VASP calculations with HSE06 gave the band gap, maximum atomic spin moment, ionisation energy and electron affinity of the 6 sheets that contain manganese in the table. Before the property calculations, each structure was relaxed with PBE.

```
crystal      band gap (eV)  max. spin moment of an atom (μB)  ionisation energy (eV)  electron affinity (eV)
MnBi2S4               1.81                              4.51                     6.4                    4.57
La2MnTe2Se2           2.23                              4.52                     6.6                    4.35
MnBi2Te4              1.47                              4.47                     5.4                    3.93
MnPS3                 1.97                              4.49                     6.4                    4.42
MnBi2Se4              1.42                              4.50                     5.9                    4.51
MnCl2                 4.75                              4.58                     7.8                    3.08
```

Crystals with a higher ionisation energy tend to have a larger maximum atomic spin moment. The tendency fails for MnPS3 compared with MnBi2Se4. Its ionisation energy is higher (6.4 eV against 5.9 eV), but its maximum atomic spin moment is smaller (4.49 μB against 4.50 μB). Averaged over the 3 crystals that contain bismuth, the maximum atomic spin moment is 4.49 μB, against 4.53 μB for the rest.